For 10 point defects in crystals that contain oxygen, the gap between filled and empty levels, distance to the site's neighbours and change in volume per atom were calculated with r2SCAN using the unnamed code. The values are given below.

```
crystal,crystal structure,defect,gap between filled and empty levels (eV),mean distance to neighbours (Å),change in volume (%)
In2O3,R3m,"Pb-doped, cell of 35 atoms",0.00,2.143,1.457
Ca2SnO4,Pbam,"Sb-doped, cell of 28 atoms",0.00,2.132,1.086
GaIn3O6,R3,"Zr-doped, cell of 40 atoms",0.00,2.126,1.088
ScVO4,I4_1/a,"Bi-doped, cell of 24 atoms",2.29,1.999,4.058
ZnMoO4,P2/c,"Ga-doped, cell of 24 atoms",0.00,2.012,-1.343
SrO2,Cmcm,12.5% Ba,2.96,2.646,2.804
GaInO3,P6_3/mmc,7.14% Al,2.27,1.875,-0.406
MgSnO3,R-3,25% Al,0.00,1.942,-3.723
InCuO2,R-3m,6.25% S,0.67,1.990,3.474
CaTiGeO5,C2/c,"Pb-doped, cell of 32 atoms",2.42,2.029,3.503
```

Bi-doped ScVO4 and GaInO3 with 7.14% Al have almost the same gap between filled and empty levels (2.29 eV and 2.27 eV), but clearly differ in change in volume per atom (4.058 % and -0.406 %). On the whole, change in volume per atom increases along with gap between filled and empty levels: where the gap between filled and empty levels is larger, the change in volume per atom is usually larger too. A counterexample is given by GaInO3 with 7.14% Al and Pb-doped In2O3. Although GaInO3 with 7.14% Al has the larger gap between filled and empty levels (2.27 eV against 0.00 eV), a smaller change in volume per atom is obtained for it (-0.406 % against 1.457 %). Likewise, for SrO2 with 12.5% Ba and Bi-doped ScVO4 the gap between filled and empty levels is larger for SrO2 with 12.5% Ba (2.96 eV against 2.29 eV), while the change in volume per atom of SrO2 with 12.5% Ba is smaller (2.804 % against 4.058 %).